## Table of films that contain zinc with minimum direct gap, ionisation energy and electron affinity

Below are 6 films that contain zinc. The columns give their minimum direct gap, ionisation energy and electron affinity. These values come from PBEsol calculations in SIESTA. All structures had been relaxed with r2SCAN before this step.

| crystal | crystal structure | film | minimum direct gap (eV) | ionisation energy (eV) | electron affinity (eV) |
|---|---|---|---|---|---|
| LuZnCuAs2(11-20) | P3m1 | 6.0 Å | 0.42 | 4.16 | 3.85 |
| ZnSe(11-20) | wurtzite | 6.1 Å | 2.62 | 6.07 | 3.45 |
| MgZn4SeS4(11-20) | R3m | 7.7 Å | 2.73 | 5.89 | 3.15 |
| MgZnO2(001) | I4_1/amd | 8.5 Å | 2.90 | 4.39 | 2.80 |
| ZnS(11-20) | wurtzite | 3.8 Å | 3.69 | 6.44 | 2.75 |
| Mg5ZnO6(100) | C2/m | 6.3 Å | 3.48 | 4.95 | 1.64 |

The minimum direct gap mostly falls as the electron affinity grows. A few crystals may break this pattern. Compare ZnS(11-20) with Mg5ZnO6(100). The electron affinity is larger for ZnS(11-20), at 2.75 eV against 1.64 eV. The minimum direct gap of ZnS(11-20), 3.69 eV, is nevertheless larger than that of Mg5ZnO6(100), 3.48 eV. Of all crystals here, ZnS(11-20) has the largest minimum direct gap. Its value is 3.69 eV. The smallest minimum direct gap is that of LuZnCuAs2(11-20), at 0.42 eV.